The table below lists the density and volume per atom of 17 crystals of two elements, calculated with PBE in VASP. The mean atomic mass in the table is not a result of the calculations. It follows directly from the chemical formula.

| crystal | structure | density (g/cm³) | mean atomic mass (u) | volume per atom (Å³) |
|---|---|---|---|---|
| NaH4 | Fmmm | 1.0 | 5.4 | 9.27 |
| B5P | P4mm | 1.7 | 14.2 | 13.47 |
| LuBe4 | Im-3m | 3.2 | 42.2 | 21.95 |
| Sr3Br2 | P-3m1 | 3.6 | 84.5 | 39.06 |
| Sn3Cl2 | R-3m | 3.8 | 85.4 | 36.89 |
| Ba3Sc | Cu3Au type | 3.9 | 114.2 | 49.19 |
| Ti3C | P-3m1 | 4.5 | 38.9 | 14.43 |
| ZrSi3 | Cu3Au type | 4.6 | 43.9 | 15.85 |
| SnF3 | P6mm | 4.8 | 43.9 | 15.16 |
| Ba3C2 | P4/mbm | 4.9 | 87.2 | 29.83 |
| Ga2O | antifluorite | 4.9 | 51.8 | 17.66 |
| MoS2 | fluorite | 5.1 | 53.4 | 17.52 |
| Sb5S2 | C2/m | 5.4 | 96.1 | 29.57 |
| Zr5Cl | P-6m2 | 6.2 | 81.9 | 21.93 |
| Mo2Sn | P6/mmm | 9.5 | 103.5 | 18.04 |
| Ir2Ru3 | P-6m2 | 16.2 | 137.5 | 14.14 |
| ZnOs2 | P6/mmm | 16.6 | 148.6 | 14.84 |

The density ranges from 1.0 g/cm³ for NaH4 to 16.6 g/cm³ for ZnOs2. The mean atomic mass and the density tend to move together in this table, although not every pair of crystals follows the pattern. Ba3Sc and MoS2 go against this tendency. The mean atomic mass is 114.2 u for Ba3Sc and 53.4 u for MoS2, so it is higher for Ba3Sc, but the density of Ba3Sc is lower: 3.9 g/cm³ compared with 5.1 g/cm³. Ba3Sc is less dense than MoS2 although its atoms are heavier. The reason is that they take up more room, 49.19 Å³ per atom against 17.52 Å³, and density is the mean atomic mass divided by the volume per atom. Comparing Sr3Br2 with SnF3 gives another case of this kind. Of the two, Sr3Br2 has the higher mean atomic mass (84.5 u, compared with 43.9 u), yet its density (3.6 g/cm³) is lower than that of SnF3 (4.8 g/cm³). Density is the mean atomic mass divided by the volume per atom. The atoms of Sr3Br2 are heavier, but its volume per atom is 39.06 Å³, compared with 15.16 Å³ for SnF3. This larger volume outweighs the heavier mass, so Sr3Br2 is the less dense of the two.